## Computed mean nearest-neighbour distance and density for crystals of space group F-43m

Using the chgnet package at the CHGNet 0.3.0 level, the mean nearest-neighbour distance and density were worked out for 13 crystals of space group F-43m, as the table shows. The column of mean atomic masses derived from the formulas, not from the calculations.

```
crystal     mean nearest-neighbour distance (Å)  density (g/cm³)  mean atomic mass (u)
MgZnAl4O8                                1.9389              4.0                  23.3
ZnFe4GeO8                                1.9437              5.2                  35.0
ZnCdCo4O8                                1.9545              6.2                  38.7
NaLuCo4O8                                1.9705              6.2                  40.1
CsRbSiF6                                 2.0433              3.5                  40.1
NaLaTiTaO6                               2.1454              6.4                  48.7
BaNaNbBiO6                               2.2330              6.1                  55.8
Be5Pt                                    2.2335              7.4                  40.0
GaNiCuPd                                 2.5676              9.5                  74.6
AlNi2Ag                                  2.5712              8.0                  63.1
TiV4Mo                                   2.6225              6.7                  57.9
VAlRe2                                   2.6486             13.1                 112.6
Li2InPd                                  2.7837              5.9                  58.8
```

No crystal in the table exceeded the mean nearest-neighbour distance of Li2InPd, which came to 2.7837 Å, and none fell below the 1.9389 Å of MgZnAl4O8. Broadly, the crystals with the larger mean nearest-neighbour distances were also those with the higher mean atomic masses. The tendency did not hold for Be5Pt and NaLaTiTaO6. Although Be5Pt had the larger mean nearest-neighbour distance, 2.2335 Å against 2.1454 Å, its mean atomic mass was lower (40.0 u against 48.7 u).